**Table of maximum gap near the Fermi level and distance to the site's neighbours for point defects in crystals that contain zinc**

Using SIESTA 5.4.2 at the PBE level, the maximum gap near the Fermi level and distance to the site's neighbours were obtained for 10 point defects in crystals that contain zinc. They are listed below.

```
crystal,crystal structure,defect,max. gap near the Fermi level (eV),mean distance to neighbours (Å)
MnZn5Se6,Pmm2,"Te-doped, cell of 24 atoms",0.529,2.67
Zn5TeSe4,I-4m2,10% Sb,0.650,2.96
ZnTe,I-4m2,"6.25% Cl, +1.2% biaxial strain in the (001) plane",0.992,2.65
MgZn3O4,P3m1,8.33% In,0.996,2.13
Zn3CdSeS3,P3m1,"Al-doped, +3% biaxial strain in the (0001) plane, cell of 32 atoms",1.333,2.38
HfZnCu2S4,I-4,"Ag-doped, cell of 32 atoms",1.361,2.53
ZnS,zinc blende,12.5% P,1.787,2.35
Zn3P2S8,P-4n2,"Al-doped, cell of 26 atoms",1.950,2.30
HfZn2O4,spinel,"Y-doped, cell of 28 atoms",2.592,2.14
ZnCdW2O8,P2,12.5% F,2.734,2.32
```

The largest distance to the site's neighbours belongs to Zn5TeSe4 with 10% Sb (2.96 Å) and the smallest to MgZn3O4 with 8.33% In (2.13 Å). On the whole, the distance to the site's neighbours is smaller where the maximum gap near the Fermi level is larger. The tendency does not hold for ZnS with 12.5% P and MgZn3O4 with 8.33% In. Although ZnS with 12.5% P has the larger maximum gap near the Fermi level of the two (1.787 eV, 0.996 eV), its distance to the site's neighbours of 2.35 Å is larger than the 2.13 Å of MgZn3O4 with 8.33% In. For the 3 crystals that contain oxygen, the mean distance to the site's neighbours is 2.20 Å. The remaining crystals give 2.55 Å.